### Calculated densities of states near the Fermi level for crystals of two elements

Here you find calculated densities of states near the Fermi level for 10 crystals of two elements. The method is PBE, and the program is PySCF. We did not relax the structures with the same method. The relaxation was done before, with r2SCAN. The mean atomic mass does not come from the calculations. You can get it from the formula alone.

```json
[
  {"crystal": "BP", "structure": "NiAs type", "DOS within 0.2 eV of the Fermi level (states/eV per atom)": 0.3, "mean atomic mass (u)": 21},
  {"crystal": "ZrC", "structure": "P6_3/mmc", "DOS within 0.2 eV of the Fermi level (states/eV per atom)": 0.1, "mean atomic mass (u)": 52},
  {"crystal": "Ge3C", "structure": "P6_3mc", "DOS within 0.2 eV of the Fermi level (states/eV per atom)": 0.2, "mean atomic mass (u)": 57},
  {"crystal": "HfAl3", "structure": "Cu3Au type", "DOS within 0.2 eV of the Fermi level (states/eV per atom)": 0.4, "mean atomic mass (u)": 65},
  {"crystal": "SiSn", "structure": "rock salt", "DOS within 0.2 eV of the Fermi level (states/eV per atom)": 0.5, "mean atomic mass (u)": 73},
  {"crystal": "Ge5Sn3", "structure": "Pm", "DOS within 0.2 eV of the Fermi level (states/eV per atom)": 0.1, "mean atomic mass (u)": 90},
  {"crystal": "GaIn3", "structure": "Cmmm", "DOS within 0.2 eV of the Fermi level (states/eV per atom)": 0.4, "mean atomic mass (u)": 104},
  {"crystal": "PdSb", "structure": "P6_3/mmc", "DOS within 0.2 eV of the Fermi level (states/eV per atom)": 0.7, "mean atomic mass (u)": 114},
  {"crystal": "Ta3As5", "structure": "P4/mmm", "DOS within 0.2 eV of the Fermi level (states/eV per atom)": 0.7, "mean atomic mass (u)": 115},
  {"crystal": "Tl4Pt", "structure": "Im-3m", "DOS within 0.2 eV of the Fermi level (states/eV per atom)": 0.7, "mean atomic mass (u)": 203}
]
```

Crystals with a higher density of states near the Fermi level tend to have a higher mean atomic mass as well. The trend is not strict. For BP the density of states near the Fermi level is 0.3 states/eV per atom, for Ge5Sn3 it is 0.1 states/eV per atom. So BP has the higher density of states near the Fermi level. But the mean atomic mass of BP (21 u) is lower than that of Ge5Sn3 (90 u).